# Films that contain antimony: mean nearest-neighbour distance and band gap

Using PBE+D3(BJ) in SIESTA 5.4.2, we calculated the mean nearest-neighbour distance and band gap of 6 films that contain antimony, and the results are listed below.

| crystal | crystal structure | film | mean nearest-neighbour distance (Å) | band gap (eV) |
|---|---|---|---|---|
| Ba2LaSbO6(010) | C2/m | 12.1 Å | 2.199 | 2.32 |
| AlGaSbAs(11-20) | P3m1 | 4.2 Å | 2.500 | 1.65 |
| MgSiSb2(010) | Pna2_1 | 4.5 Å | 2.599 | 0.85 |
| GaInSb2(11-20) | P3m1 | 8.9 Å | 2.722 | 1.00 |
| AlInBiSb(11-20) | R3m | 9.2 Å | 2.749 | 0.67 |
| Ba2AgSb(110) | Heusler | 11.8 Å | 3.500 | 0.19 |

At the top end of the band gap range sits Ba2LaSbO6(010) with 2.32 eV, and at the bottom end sits Ba2AgSb(110) with 0.19 eV. A larger band gap mostly comes with a smaller mean nearest-neighbour distance in this table, though not in every case. Exceptions exist. For GaInSb2(11-20), the band gap is 1.00 eV and the mean nearest-neighbour distance 2.722 Å, for MgSiSb2(010) they are 0.85 eV and 2.599 Å, so the band gap of GaInSb2(11-20) is larger while its mean nearest-neighbour distance is larger.